This table covers 9 crystals of space group Cm. Its columns give the density and formation energy. The numbers come from r2SCAN calculations run in the unnamed code.

| crystal | density (g/cm³) | formation energy (eV/atom) |
|---|---|---|
| HfNb | 11.2 | 0.0712 |
| Cd3HgTeS3 | 5.7 | -0.6025 |
| Zn2CdTe2S | 5.4 | -0.6441 |
| Ga4Sb2AsP | 5.2 | -0.2983 |
| Al2InB3As6 | 4.7 | -0.0204 |
| In4BrCl3 | 4.4 | -0.9412 |
| Al4Si2GeSnO14 | 4.1 | -2.7527 |
| Al5As4P | 3.5 | -0.6533 |
| Sc2TiSiO7 | 3.4 | -3.4998 |

A pattern appears when we sort by density. As the density becomes higher, the formation energy mostly becomes higher. Some crystals may break the pattern. The trend has exceptions, and Cd3HgTeS3 and Al2InB3As6 are one example. Cd3HgTeS3 has a higher density than Al2InB3As6 (5.7 g/cm³ versus 4.7 g/cm³). Still, the formation energy of Cd3HgTeS3 is lower (-0.6025 eV/atom versus -0.0204 eV/atom).